**Crystals of space group R3: minimum direct gaps**

Calculated minimum direct gaps are given for 11 crystals of space group R3. The calculations used HSE06 and were run in VASP 6.6.1. All calculations used geometries relaxed beforehand with PBE+D3(BJ). The mean atomic mass requires no calculation beyond the formula of each crystal.

| crystal | mean atomic mass (u) | minimum direct gap (eV) |
|---|---|---|
| HfCdCl6 | 62.95 | 5.1 |
| BiSbI6 | 136.52 | 2.7 |
| ScGaCl6 | 40.92 | 4.8 |
| Sn3SeS5 | 66.16 | 2.1 |
| SnPbCl6 | 67.33 | 3.8 |
| LuScCl6 | 54.08 | 5.7 |
| YScCl6 | 43.32 | 5.7 |
| Mg2SiSe6S | 58.26 | 1.7 |
| SnPbBr6 | 100.67 | 2.5 |
| SnPbI6 | 135.91 | 1.3 |
| ScAlCl6 | 35.58 | 5.4 |

In general, the mean atomic mass is lower where the minimum direct gap is larger. The relation is a tendency, not a rule. A counterexample is BiSbI6 against Mg2SiSe6S: its minimum direct gap is larger (2.7 eV against 1.7 eV), but its mean atomic mass of 136.52 u is higher than the 58.26 u of Mg2SiSe6S. For the 6 crystals in the table that contain chlorine, the minimum direct gap averages 5.1 eV. The remaining crystals average 2.1 eV. The minimum direct gap decreases steadily along the series SnPbCl6 3.8 eV, SnPbBr6 2.5 eV, SnPbI6 1.3 eV.